Net spin moment per atom and volume per atom across crystals that contain cobalt

The numbers below are calculated, not measured: net spin moment per atom and volume per atom for 9 crystals that contain cobalt, obtained with PBEsol in VASP 6.6.1. The mean atomic mass is listed for reference. It is fixed by the composition, not computed.

```
crystal                    net moment per atom (μB)  mean atomic mass (u)  volume per atom (Å³)
Al3CoNi (R3m)                                 0.257                 39.71                13.271
LaCoO3 (cubic perovskite)                     0.272                 49.17                10.778
MnFeCoNi9 (P4mm)                              1.100                 58.16                10.615
Fe2CoAg (Pmmm)                                1.694                 69.62                12.547
Co3Ni3CuPt (P-4m2)                            0.895                 76.44                11.144
CaCoNiSb2 (I-4m2)                             0.134                 80.24                19.651
Co7Ag2Sn3 (P3m1)                              0.682                 82.03                13.854
MnCoSn2 (P2/m)                                0.677                 87.82                17.274
FeCoSn2 (P2/m)                                0.360                 88.05                16.713
```

Looking down the columns, crystals with a larger volume per atom usually also show a higher mean atomic mass. Al3CoNi and MnFeCoNi9 go against the trend. The volume per atom is larger for Al3CoNi (13.271 Å³ versus 10.615 Å³), but the mean atomic mass of Al3CoNi (39.71 u) is lower than that of MnFeCoNi9 (58.16 u). Averaged over the 3 crystals that contain tin, the volume per atom comes to 15.947 Å³, compared with 13.001 Å³ for the remaining ones. The volume per atom ranges from 10.615 Å³ for MnFeCoNi9 up to 19.651 Å³ for CaCoNiSb2.